Table of minimum direct gap and mean nearest-neighbour distance for crystals that contain magnesium

Below are the minimum direct gap and mean nearest-neighbour distance of 9 crystals that contain magnesium. They were calculated with r2SCAN. The program was the unnamed code. The mean atomic mass is not a result of the calculations. It follows from the formula of each crystal.

```
crystal            minimum direct gap (eV)  mean nearest-neighbour distance (Å)  mean atomic mass (u)
MgZn2Ge3O6 (P3m1)                      0.6                                 1.97                 39.08
MgZnS2 (P4/mmm)                        1.4                                 2.57                 38.45
MgCdGe2P4 (I-4)                        1.8                                 2.39                 50.73
Mg2PbTe2Se (Cm)                        1.8                                 2.73                 98.33
KMgP (P4/nmm)                          2.4                                 2.89                 31.46
Mg4Se3S (P-6m2)                        2.9                                 2.57                 45.77
MgPb2TeO6 (Fm-3m)                      3.4                                 2.12                 66.23
Mg2BrCl3 (P-6m2)                       3.6                                 2.45                 39.14
MgTiF6 (R-3)                           5.2                                 1.88                 23.27
```

KMgP has the largest mean nearest-neighbour distance in the table, at 2.89 Å. MgTiF6 has the smallest, at 1.88 Å. No clear link between the minimum direct gap and the mean nearest-neighbour distance appears in this table.